Below, the Debye temperature, Young's modulus and band gap are listed for 6 crystals of space group R3m that contain phosphorus. These values were obtained from calculations with PBE in VASP 6.6.1.

```
crystal     elastic Debye temperature (K)  Young's modulus (GPa)  band gap (eV)
Al5As2PN2                          370.14                     73          0.000
Ga3InSbP3                          323.27                     92          0.203
Ga5SbAs2P2                         213.36                     44          0.000
Al4InP5                            459.09                    109          1.169
Al5SbAs3P                          376.26                     96          0.556
Ga4SbAsP2                          322.30                     92          0.000
```

The Young's modulus and the band gap broadly rise together: the crystals with a higher Young's modulus mostly have a larger band gap. The 3 crystals that contain gallium have a mean band gap of 0.068 eV, and the others one of 0.575 eV.

It should be borne in mind that PBE usually gives band gaps smaller than those measured.